The table below lists the elastic constant C33, volume per atom and elastic constant C44 of 9 crystals that contain gallium, calculated with PET-OMat-S in UPET.

```
crystal      structure  C33 (GPa)  volume per atom (Å³)  C44 (GPa)
Ga2CuPt         P4/mmm      199.0                  14.8       45.0
GaAlP2            P3m1      172.7                  20.9       39.5
AlGa2Sb3         I-4m2       74.9                  30.1       37.7
Ga2PdPt         P4/mmm      159.4                  15.3       37.2
Ga3In2P5           R3m      142.2                  23.1       34.4
Ga2In3As2P3        R3m      121.6                  25.4       29.0
BaGa4Cu3        P4/mmm       83.8                  19.3       25.1
GaAlAs2         P4/mmm      157.4                  19.1       20.7
ScGaB2N4         P-42m      425.9                   9.2       13.6
```

At 30.1 Å³, the volume per atom of AlGa2Sb3 is the largest listed here. The smallest value, 9.2 Å³, is that of ScGaB2N4. The volume per atom and the elastic constant C33 tend to move in opposite directions: a larger volume per atom usually comes with a lower elastic constant C33. Not every pair follows the pattern. For GaAlP2 and GaAlAs2, the volumes per atom are 20.9 Å³ and 19.1 Å³, so GaAlP2 has the larger volume per atom, yet the elastic constants C33 are 172.7 GPa and 157.4 GPa, and the elastic constant C33 of GaAlP2 is the higher one. A further case of this kind is Ga3In2P5 compared with BaGa4Cu3. Although Ga3In2P5 has the larger volume per atom of the two, at 23.1 Å³ against 19.3 Å³, its elastic constant C33 is higher, at 142.2 GPa against 83.8 GPa. The 3 crystals that contain aluminium have a mean volume per atom of 23.4 Å³, and the others one of 17.9 Å³.